We calculated the ionisation energy, mean nearest-neighbour distance and band gap of 10 films with (001) faces with r2SCAN, using the unnamed plane-wave code. The results are collected in the table.

```
crystal	crystal structure	film	ionisation energy (eV)	mean nearest-neighbour distance (Å)	band gap (eV)
Ag2CO3(001)	P2_1/m	4.9 Å	5.914	1.55	1.8
LiNbO3(001)	C2/c	9.8 Å	6.509	1.86	3.2
WPbO4(001)	I4_1/a	11.9 Å	7.424	1.91	3.6
ZrTiO4(001)	P2/c	10.2 Å	6.360	1.93	2.7
NaMgF3(001)	Pnma	5.4 Å	8.169	1.99	6.5
RuP4(001)	P-1	18.6 Å	5.234	2.21	0.6
FeAsSe(001)	P2_1/c	10.8 Å	5.142	2.29	0.2
ZnSb(001)	Pbca	4.0 Å	4.607	2.52	1.0
RbF(001)	rock salt	23.0 Å	6.055	2.80	5.7
NaSb(001)	P2_1/c	11.0 Å	3.569	3.03	1.1
```

As a tendency, a larger band gap went with a higher ionisation energy in this table. RbF(001) and LiNbO3(001) went against the tendency. The band gap was larger for RbF(001) (5.7 eV) than for LiNbO3(001) (3.2 eV), while the ionisation energy of RbF(001) (6.055 eV) was lower than that of LiNbO3(001) (6.509 eV).

The trend also failed for NaSb(001) and RuP4(001). Although NaSb(001) had a larger band gap than RuP4(001) (1.1 eV vs. 0.6 eV), the ionisation energy of NaSb(001) (3.569 eV) was lower than that of RuP4(001) (5.234 eV). At the top of the range for ionisation energy was NaMgF3(001) with 8.169 eV. At the bottom was NaSb(001) with 3.569 eV.